For 6 crystals of space group P6_3mc that contain sulfur, we calculated band gaps with PBE as implemented in CP2K 2026.2, and the results are collected below. The structures used here had already been relaxed with r2SCAN. The mean atomic mass column is not a result of the calculations but follows from the formula.

```
crystal  mean atomic mass (u)  band gap (eV)
HgS                    116.33           0.00
ZnPbSeS                 95.90           0.57
ZnHgS2                  82.52           0.39
CdS                     72.23           1.09
ZnS                     48.72           2.15
MgS                     28.18           3.30
```

- The largest band gap in the table belongs to MgS (3.30 eV), the smallest to HgS (0.00 eV).
- The band gap and the mean atomic mass tend to move in opposite directions: where the band gap is larger, the mean atomic mass is mostly lower.
- The tendency does not hold for ZnPbSeS compared with ZnHgS2. Although the band gap of ZnPbSeS is larger, at 0.57 eV against 0.39 eV, its mean atomic mass of 95.90 u is higher than the 82.52 u of ZnHgS2.
- Here the band gap decreases step by step as one element moves down its group: ZnS 2.15 eV, CdS 1.09 eV, HgS 0.00 eV.